Calculations with PW91 in FLEUR give the net spin moment per atom and density of states near the Fermi level of 10 films that contain nickel. The table collects the results. The geometries were not relaxed with the same method. They had been relaxed with PBE in advance.

| crystal | crystal structure | film | net moment per atom (μB) | DOS within 0.2 eV of the Fermi level (states/eV per atom) |
|---|---|---|---|---|
| NiPt(101) | P4/mmm | 17.4 Å | 0.54 | 1.53 |
| Fe4Ni3Ru2(10-10) | – | 10 Å, Ru at the surface | 1.52 | 1.26 |
| Mn2Fe4Ni3(10-10) | – | 10 Å, Mn at the surface | 2.26 | 1.10 |
| Fe3Ni3Pt2(111) | – | 9 Å, Ni at the surface | 1.45 | 1.00 |
| Fe2Ni(001) | I4/mmm | 11.1 Å | 1.99 | 0.94 |
| FeNi(110) | – | 9 Å, Fe at the surface | 1.69 | 0.85 |
| Mn2Fe3Ni5(110) | – | 9 Å, Mn at the surface | 1.88 | 0.81 |
| Al2Fe3Ni5(110) | – | 9 Å, Al at the surface | 0.94 | 0.79 |
| MnInNi2(110) | Heusler | 8.6 Å | 1.12 | 0.66 |
| MnNi(110) | P4/mmm | 10.4 Å | 2.19 | 0.59 |

- The net spin moment per atom spans a range from 0.54 μB for NiPt(101) to 2.26 μB for Mn2Fe4Ni3(10-10).
- No clear connection between the net spin moment per atom and the density of states near the Fermi level can be seen here.
- On average, the net spin moment per atom is 1.86 μB for the 4 crystals that contain manganese, and 1.35 μB for the rest.